Here are 13 crystals with the spinel structure. We calculated their band gaps with LDA, using GPAW. The structures weren't relaxed with the same method. That was done beforehand with PBE. The mean atomic mass isn't a calculated result. It follows straight from the formula.

<table>
<tr><th>crystal</th><th>band gap (eV)</th><th>mean atomic mass (u)</th></tr>
<tr><td>LiMn2Te4</td><td>0.00</td><td>90</td></tr>
<tr><td>Mn2ZnSe4</td><td>0.00</td><td>70</td></tr>
<tr><td>V2ZnSe4</td><td>0.00</td><td>69</td></tr>
<tr><td>LiMn2Se4</td><td>0.00</td><td>62</td></tr>
<tr><td>Cd2SnO4</td><td>0.00</td><td>58</td></tr>
<tr><td>In2CdO4</td><td>0.76</td><td>58</td></tr>
<tr><td>MgIn2S4</td><td>1.48</td><td>55</td></tr>
<tr><td>ZnIn2O4</td><td>1.05</td><td>51</td></tr>
<tr><td>Ga2CdO4</td><td>1.45</td><td>45</td></tr>
<tr><td>Al2CdS4</td><td>2.23</td><td>42</td></tr>
<tr><td>Na2WO4</td><td>4.69</td><td>42</td></tr>
<tr><td>LiMn2S4</td><td>0.00</td><td>35</td></tr>
<tr><td>MgAl2S4</td><td>2.33</td><td>30</td></tr>
</table>

Now group them. Crystals that contain manganese: 4 of them, mean band gap 0.00 eV. All the others: mean band gap 1.55 eV. Now compare the band gap with the mean atomic mass. A larger band gap mostly comes with a lower mean atomic mass. The trend isn't perfect. Compare MgIn2S4 with LiMn2S4. Band gap: 1.48 eV and 0.00 eV. Mean atomic mass: 55 u and 35 u. So MgIn2S4 has the larger band gap, but its mean atomic mass is higher.